### Films that contain germanium: electron affinity, ionisation energy and minimum direct gap

CP2K 2026.2 calculations with PBE give the electron affinity, ionisation energy and minimum direct gap listed here for 11 films that contain germanium.

| crystal | crystal structure | film | electron affinity (eV) | ionisation energy (eV) | minimum direct gap (eV) |
|---|---|---|---|---|---|
| ZnGeN2(100) | Pna2_1 | 5.5 Å | 4.2 | 5.67 | 1.5 |
| Ge2N2O(010) | Cmc2_1 | 11.7 Å | 4.9 | 6.57 | 1.7 |
| Si2GeC(010) | Cm | 6.9 Å | 4.8 | 5.09 | 0.5 |
| Si5Ge(010) | Imm2 | 11.6 Å, H-capped | 3.5 | 4.50 | 1.0 |
| SiGe2Sn(11-20) | R3m | 8.2 Å, H-capped | 3.6 | 4.62 | 1.2 |
| GeTe(11-20) | R3m | 8.4 Å | 4.0 | 4.70 | 0.8 |
| Si2Ge(100) | C2/m | 5.9 Å, H-capped | 3.3 | 4.94 | 1.7 |
| SrMoGeO6(11-20) | P312 | 5.2 Å | 5.1 | 7.55 | 2.5 |
| SiGe(11-20) | R3m | 13.9 Å, H-capped | 3.7 | 4.53 | 0.9 |
| SiGeO4(010) | Cc | 13.3 Å | 5.0 | 7.51 | 2.7 |
| Ge3Sn(11-20) | P3m1 | 4.2 Å, H-capped | 3.0 | 5.42 | 2.7 |

3 crystals here contain oxygen. Their minimum direct gap averages 2.3 eV, against 1.3 eV for the others. A larger minimum direct gap is mostly found in crystals whose ionisation energy is higher.

Compare Si2GeC(010) and Si5Ge(010): the ionisation energy is higher for Si2GeC(010) (5.09 eV, against 4.50 eV), but the minimum direct gap is smaller (0.5 eV, against 1.0 eV). Ge2N2O(010) and Ge3Sn(11-20) likewise go against the tendency. The ionisation energy of Ge2N2O(010) is higher (6.57 eV against 5.42 eV), and still its minimum direct gap is smaller (1.7 eV against 2.7 eV).